Longitudinal speed of sound, elastic constant C12 and density in crystals of two elements, computed values

Calculated values only: longitudinal speed of sound, elastic constant C12 and density of 11 crystals of two elements, obtained with the unnamed plane-wave code at the r2SCAN level.

| crystal | longitudinal speed of sound (km/s) | C12 (GPa) | density (g/cm³) |
|---|---|---|---|
| Si7Ge (P-43m) | 8.20 | 59 | 2.73 |
| NaIn2 (P6_3/mmc) | 3.18 | 23 | 5.30 |
| SnP (rock salt) | 4.83 | 40 | 5.81 |
| GeTe (R3m) | 3.26 | 19 | 5.94 |
| ThMg2 (cubic Laves) | 3.63 | 34 | 5.96 |
| GaN (wurtzite) | 7.56 | 133 | 6.11 |
| InN (rock salt) | 6.27 | 132 | 8.48 |
| Ti3Au (Cu3Au type) | 4.55 | 126 | 8.49 |
| TiRu (CsCl type) | 6.74 | 116 | 8.58 |
| VAg3 (P4/mmm) | 4.10 | 96 | 9.27 |
| TaC (rock salt) | 6.71 | 139 | 14.43 |

At 14.43 g/cm³, the density of TaC is the highest in the set, while Si7Ge sits at the bottom with 2.73 g/cm³. Broadly, where the density is higher, the elastic constant C12 is higher too. Compare VAg3 with GaN. The density of VAg3 is 9.27 g/cm³, that of GaN 6.11 g/cm³, and yet the elastic constant C12 of VAg3 (96 GPa) is lower than that of GaN (133 GPa).